**Point defects in crystals that contain chlorine and their calculated maximum atomic spin moment and distance to the site's neighbours**

The table below lists the maximum atomic spin moment and distance to the site's neighbours of 16 point defects in crystals that contain chlorine, all of which were calculated with PBEsol in Quantum ESPRESSO.

\begin{tabular}{lrrrr}
\hline
crystal & crystal structure & defect & max. spin moment of an atom (μB) & mean distance to neighbours (Å) \\
\hline
LiCl & rock salt & Pt-doped, cell of 32 atoms & 0.609 & 2.627 \\
Cs2TiCl6 & Fm-3m & S-doped, cell of 36 atoms & 0.442 & 2.293 \\
VCl3 & – & 12.5\% Mg, sheet & 1.643 & 2.469 \\
TiCdCl6 & – & Nb-doped, sheet, cell of 32 atoms & 0.390 & 2.390 \\
NaCoCl3 & Cmcm & Pb-doped, cell of 30 atoms & 2.379 & 2.944 \\
KCl & rock salt & O-doped, cell of 32 atoms & 0.945 & 2.941 \\
Sr2FeClO3 & P4/nmm & 16.7\% N & 3.041 & 1.712 \\
NaCl & rock salt & S-doped, cell of 54 atoms & 0.639 & 2.842 \\
TlCl & Cmcm & Se-doped, cell of 24 atoms & 0.317 & 3.050 \\
PbClF & P4/nmm & S-doped, cell of 24 atoms & 0.636 & 3.261 \\
Na3ClO & Pm-3m & 25\% P & 0.463 & 2.570 \\
Li3ClO & Pm-3m & N-doped, cell of 40 atoms & 0.587 & 1.980 \\
ZnCl2 & I-42d & Au-doped, cell of 30 atoms & 0.393 & 2.405 \\
CdCl2 & – & Se-doped, sheet, cell of 36 atoms & 0.464 & 2.651 \\
LaB2ClO4 & P-1 & Ge-doped, cell of 32 atoms & 0.130 & 1.815 \\
SrCl2 & fluorite & 25\% Se & 0.600 & 3.110 \\
\hline
\end{tabular}

- Knowing the maximum atomic spin moment of a crystal in this table tells us little about its distance to the site's neighbours.
- The distance to the site's neighbours ranges from 1.712 Å for Sr2FeClO3 with 16.7% N up to 3.261 Å for S-doped PbClF.
- The 4 crystals that contain oxygen have a mean distance to the site's neighbours of 2.019 Å, against 2.749 Å for the remaining ones.